# Table of density and transverse speed of sound for a set of crystals of space group Pmmm that contain tin

The table below lists the density and transverse speed of sound of 12 crystals of space group Pmmm that contain tin, as calculated with SevenNet-0 in SevenNet 0.13.0. The column for mean atomic mass requires no calculation, since it is determined by the formula.

| crystal | density (g/cm³) | mean atomic mass (u) | transverse speed of sound (km/s) |
|---|---|---|---|
| Cu2AuPd6Sn3 | 11.2 | 109.9 | 1.39 |
| CoNiPd4Sn2 | 10.5 | 97.6 | 1.96 |
| Hf2GeSnO8 | 7.8 | 56.4 | 3.39 |
| Hf2SiSnO8 | 7.6 | 52.6 | 3.51 |
| HfSiSn2O8 | 6.9 | 47.7 | 3.69 |
| GeSnO4 | 6.3 | 42.6 | 3.85 |
| SiGeSn2O8 | 6.0 | 38.8 | 4.13 |
| SiGe2SnO8 | 5.8 | 35.0 | 4.43 |
| SnSiO4 | 5.6 | 35.1 | 4.39 |
| ZrSiGeSnO8 | 5.5 | 36.6 | 4.18 |
| Zr2SiSnO8 | 5.3 | 38.1 | 4.02 |
| Ti2SiSnO8 | 4.8 | 30.9 | 4.52 |

The highest transverse speed of sound in the table belongs to Ti2SiSnO8 (4.52 km/s), the lowest to Cu2AuPd6Sn3 (1.39 km/s). Crystals with a higher mean atomic mass tend to have a lower transverse speed of sound, although the relation is not strict.

SiGeSn2O8 and Zr2SiSnO8 form an exception: the higher mean atomic mass belongs to SiGeSn2O8 (38.8 u, compared with 38.1 u), whereas its transverse speed of sound (4.13 km/s) is higher than that of Zr2SiSnO8 (4.02 km/s). Taking separately the 8 crystals that contain silicon, one obtains a mean transverse speed of sound of 4.11 km/s. The other crystals give a mean of 2.65 km/s. The series Ti2SiSnO8 4.52 km/s, Zr2SiSnO8 4.02 km/s, Hf2SiSnO8 3.51 km/s differs only in one element, taken from successive rows of the same group. Its transverse speed of sound falls throughout.